## Calculated longitudinal speed of sound, elastic constant C12 and transverse speed of sound of crystals that contain nitrogen

Here we look at 18 crystals that contain nitrogen. Their longitudinal speed of sound, elastic constant C12 and transverse speed of sound were calculated in UPET with PET-MAD-S 1.6, and the table below shows the results.

```
crystal              longitudinal speed of sound (km/s)  C12 (GPa)  transverse speed of sound (km/s)
CaSnNCl (R3m)                                      3.52         43                               1.9
Nb3Mo2N5 (R-3m)                                    6.09        229                               2.2
In3P2N (P3m1)                                      4.87         54                               2.5
Ga3In2As4N (R3m)                                   4.59         42                               2.6
Nb3N2 (R-3m)                                       6.25        139                               2.8
HfRu2N3 (P-3m1)                                    6.36        297                               3.4
Y3MgN (Pm-3m)                                      5.72         44                               3.5
ScN (zinc blende)                                  7.64        120                               3.7
Zr2HfN3 (I4/mmm)                                   6.49        184                               3.8
ZrHf2Ti2N5 (I4/mmm)                                6.66        195                               3.8
ZrHfMo2N4 (P-6m2)                                  6.58        144                               3.9
InAlN2 (P-4m2)                                     7.29         54                               4.0
ZrWMo4N6 (P3m1)                                    7.27        189                               4.2
Zr3Mo3C2N4 (P3m1)                                  7.72        134                               4.4
Ti3CN2 (P-3m1)                                     9.55        140                               5.7
ScAl2GaN4 (R-3m)                                   9.65        132                               5.8
AlN (wurtzite)                                    10.51        118                               6.2
VN (WC type)                                      10.11        141                               6.4
```

The elastic constant C12 ranges from 42 GPa for Ga3In2As4N up to 297 GPa for HfRu2N3. Knowing the longitudinal speed of sound of a crystal here tells you little about its elastic constant C12, since the two show no clear connection. Nb3N2 and HfRu2N3 have nearly equal longitudinal speeds of sound, 6.25 km/s and 6.36 km/s, yet quite different elastic constants C12, 139 GPa and 297 GPa. Averaged over the 3 crystals that contain indium, the elastic constant C12 comes to 50 GPa, compared with 150 GPa for the rest of the table.